### Table of density of states near the Fermi level and mean nearest-neighbour distance for crystals that contain nitrogen

Below are 10 crystals that contain nitrogen. Their density of states near the Fermi level and mean nearest-neighbour distance were computed at the PBEsol level with Quantum ESPRESSO.

| crystal | structure | DOS within 0.2 eV of the Fermi level (states/eV per atom) | mean nearest-neighbour distance (Å) |
|---|---|---|---|
| VN | wurtzite | 0.5 | 1.848 |
| V2PNO | P2/m | 0.8 | 2.023 |
| Hf4TiN5 | R-3m | 0.3 | 2.215 |
| TaNbN2 | Imm2 | 0.1 | 2.213 |
| Ta2N | I4_1/amd | 0.4 | 2.142 |
| HfNb2WN2 | P4mm | 0.7 | 2.183 |
| Ti2Mo2CN | Cmmm | 0.7 | 2.059 |
| HfNb2CN2 | Imm2 | 0.3 | 2.196 |
| Zr2Ti3N5 | I4/mmm | 0.4 | 2.128 |
| TiTaCN | P-6m2 | 0.7 | 2.183 |

The density of states near the Fermi level ranges from 0.1 states/eV per atom for TaNbN2 to 0.8 states/eV per atom for V2PNO. So V2PNO has the highest value, and TaNbN2 has the lowest. The mean nearest-neighbour distance and the density of states near the Fermi level are roughly opposed here. A larger mean nearest-neighbour distance generally comes with a lower density of states near the Fermi level.

An example against the trend is HfNb2WN2 compared with Zr2Ti3N5. With 2.183 Å against 2.128 Å, HfNb2WN2 has the larger mean nearest-neighbour distance. Its density of states near the Fermi level, however, is higher: 0.7 states/eV per atom against 0.4 states/eV per atom. Compare HfNb2WN2 and HfNb2CN2. Their mean nearest-neighbour distances are nearly equal, 2.183 Å and 2.196 Å. Their densities of states near the Fermi level differ clearly, 0.7 states/eV per atom against 0.3 states/eV per atom.